Results for crystals of space group P6/mmm: density and volume per atom

Calculated values of density and volume per atom are given below for 15 crystals of space group P6/mmm. All were obtained with PBE in the unnamed code.

| crystal | density (g/cm³) | volume per atom (Å³) |
|---|---|---|
| Rb3Si2 | 2.37 | 43.8 |
| Ag3SnSe | 5.51 | 31.4 |
| Sc3Ta | 4.59 | 28.6 |
| Ag3Sb2 | 7.27 | 25.9 |
| Hf4Pt | 13.26 | 22.8 |
| BeRhS3 | 3.55 | 19.5 |
| AlSe | 4.52 | 19.5 |
| Fe4Si | 4.78 | 17.5 |
| Ge5F | 6.10 | 17.3 |
| Al3Ru | 4.44 | 17.0 |
| TaRu2 | 12.79 | 16.6 |
| Ta4H3 | 10.49 | 16.4 |
| Mg2Zn3O | 4.43 | 16.3 |
| Si5C | 3.15 | 13.4 |
| B5O | 2.72 | 7.1 |

For Rb3Si2, a volume per atom of 43.8 Å³ is obtained, the largest in the table. The smallest, 7.1 Å³, is obtained for B5O. No consistent tendency linking the density to the volume per atom is observed in the table. For reference, density equals mean atomic mass divided by volume per atom, and with u and Å³ as units it is converted to g/cm³ by multiplying by 1.6605.